Table of density, Fermi velocity and mean nearest-neighbour distance for crystals of two elements

For 18 crystals of two elements, the density, Fermi velocity and mean nearest-neighbour distance were calculated with SCAN, using VASP. The results are given in the table below. The mean atomic mass is not a result of the calculations, but follows directly from the formula.

```
crystal     structure  density (g/cm³)  mean Fermi velocity (×10⁵ m/s)  mean atomic mass (u)  mean nearest-neighbour distance (Å)
ZnN       zinc blende              5.7                           4.698                    40                                1.959
V2Co     antifluorite              6.5                           2.576                    54                                2.377
Ge3C             P3m1              5.5                           4.486                    57                                2.135
NbP         rock salt              6.3                           7.247                    62                                2.537
GaNi        CsCl type              9.0                           7.203                    64                                2.483
AlAg            P-3m1              6.8                           8.465                    67                                2.705
NbAs        NiAs type              7.9                           2.700                    84                                2.640
In2Si    antifluorite              5.7                           9.046                    86                                2.898
RhGe        CsCl type             10.4                           3.790                    88                                2.630
TaAl           P4/mmm             10.6                           6.077                   104                                2.795
MgW              Cmmm             10.5                           5.353                   104                                2.680
YTe           WC type              6.1                           2.838                   108                                3.114
Pd3Sn           Fm-3m             11.4                           8.862                   109                                2.743
AlAu            Fd-3m             11.4                           7.847                   112                                2.769
TaCu          WC type             13.7                           5.239                   122                                2.740
TaAs         P6_3/mmc             10.1                           5.190                   128                                2.521
InPb        CsCl type              9.4                          13.399                   161                                3.335
Pt3Sn      Cu3Au type             18.5                           3.386                   176                                2.816
```

The density ranges from 5.5 g/cm³ for Ge3C to 18.5 g/cm³ for Pt3Sn. In most cases, the crystals with a higher mean atomic mass are also those with a higher density. One exception concerns YTe and GaNi. The mean atomic mass is higher for YTe (108 u) than for GaNi (64 u), while the density of YTe, at 6.1 g/cm³, is lower than that of GaNi, at 9.0 g/cm³. YTe is less dense than GaNi despite its heavier atoms. Since density is the mean atomic mass over the volume per atom, this follows from the larger volume per atom of YTe, 29.5 Å³ against 11.8 Å³. The tendency is also not followed by InPb relative to TaAl. At 161 u, the mean atomic mass of InPb is higher than that of TaAl (104 u), whereas the density of InPb, at 9.4 g/cm³, is lower than that of TaAl, at 10.6 g/cm³. The lower density of InPb compared with TaAl arises because its atoms occupy more room (28.6 Å³ against 16.3 Å³ per atom). This outweighs their greater mass.